# Calculated density of states near the Fermi level, distance to the site's neighbours and substitution energy of point defects in crystals that contain titanium

The table below lists the density of states near the Fermi level, distance to the site's neighbours and substitution energy of 15 point defects in crystals that contain titanium, all calculated with PBEsol in the unnamed plane-wave code.

| crystal | crystal structure | defect | DOS within 0.4 eV of the Fermi level (states/eV per atom) | mean distance to neighbours (Å) | substitution energy (eV) |
|---|---|---|---|---|---|
| Ti2GaC | P6_3/mmc | N-doped, cell of 32 atoms | 0.370 | 2.07 | -2.3 |
| TiTaSi2Ge2 | C2 | Hf-doped, cell of 36 atoms | 0.293 | 2.90 | -0.4 |
| HfTi3Si8 | C222 | As-doped, cell of 36 atoms | 0.340 | 2.71 | 0.0 |
| TiCoSi | P-62m | Ni-doped, cell of 27 atoms | 0.714 | 2.62 | 0.0 |
| TiAlCo2 | Heusler | Ni-doped, cell of 32 atoms | 0.622 | 2.50 | 0.1 |
| Ti | hcp | Fe-doped, cell of 36 atoms | 1.329 | 2.81 | 0.5 |
| Ti3SiC2 | P6_3/mmc | Al-doped, cell of 48 atoms | 0.295 | 2.74 | 0.5 |
| TiPtTeSe3 | – | As-doped, sheet, cell of 36 atoms | 0.229 | 2.63 | 0.6 |
| Ti2InC | P6_3/mmc | Mg-doped, cell of 32 atoms | 0.422 | 3.07 | 0.8 |
| TiAl | P4/mmm | Pb-doped, cell of 32 atoms | 0.857 | 2.91 | 0.9 |
| TiS | WC type | P-doped, cell of 54 atoms | 0.390 | 2.45 | 1.0 |
| ZrHfTi2Si8 | Cm | V-doped, cell of 24 atoms | 0.352 | 2.63 | 1.0 |
| ZrTi4N5 | R-3m | B-doped, cell of 40 atoms | 0.373 | 2.14 | 2.6 |
| ZrTiCoSi2 | I-4m2 | Mn-doped, cell of 25 atoms | 0.803 | 3.06 | 3.0 |
| Ti3MoCN3 | Amm2 | Bi-doped, cell of 32 atoms | 0.344 | 2.29 | 5.8 |

Among the crystals in the table, Fe-doped Ti has the highest density of states near the Fermi level, at 1.329 states/eV per atom, and As-doped TiPtTeSe3 the lowest, at 0.229 states/eV per atom. No clear connection between the density of states near the Fermi level and the distance to the site's neighbours can be seen among these crystals.